# Computed distance to the site's neighbours and change in volume per atom for bismuth-doped crystals

Here are distance to the site's neighbours and change in volume per atom of 13 bismuth-doped crystals. Every number comes from a PET-OMat-S calculation in UPET.

| crystal | crystal structure | defect | mean distance to neighbours (Å) | change in volume (%) |
|---|---|---|---|---|
| GaAlSb2 | P-4m2 | Bi-doped, cell of 32 atoms | 2.7600 | 0.676 |
| CdHg2Te3 | P3m1 | Bi-doped, cell of 24 atoms | 2.8622 | 0.581 |
| MoN | P6_3/mmc | Bi-doped, cell of 32 atoms | 2.4077 | 3.671 |
| B5Sb2AsP2 | R3m | Bi-doped, cell of 30 atoms | 2.2884 | 0.978 |
| In2Si2O7 | C2/m | Bi-doped, cell of 33 atoms | 2.3795 | 1.947 |
| SiSn | R3m | Bi-doped, cell of 30 atoms | 2.8129 | 1.247 |
| Al2AsP | Pm | Bi-doped, cell of 48 atoms | 2.6586 | 1.466 |
| GeSnO4 | Cmmm | Bi-doped, cell of 24 atoms | 2.1989 | 6.904 |
| InP | zinc blende | Bi-doped, cell of 32 atoms | 2.7795 | 1.809 |
| ZrTiO4 | P2_1 | Bi-doped, cell of 24 atoms | 2.3030 | 7.391 |
| Si3Ge3Sn2 | P3m1 | Bi-doped, cell of 32 atoms | 2.7171 | 1.130 |
| AuSn | NiAs type | Bi-doped, cell of 32 atoms | 3.0000 | 0.687 |
| SiGe | R-3m | Bi-doped, cell of 28 atoms | 2.7035 | 2.733 |

The largest distance to the site's neighbours in the table belongs to Bi-doped AuSn (3.0000 Å), the smallest to Bi-doped GeSnO4 (2.1989 Å). In most cases, the crystal with the larger change in volume per atom has the smaller distance to the site's neighbours. Bi-doped SiGe goes against this: its change in volume per atom is larger than that of Bi-doped B5Sb2AsP2 (2.733 % against 0.978 %), yet its distance to the site's neighbours is larger (2.7035 Å against 2.2884 Å). Splitting the table, the 3 crystals that contain oxygen average 2.2938 Å in distance to the site's neighbours, against 2.6990 Å for all others.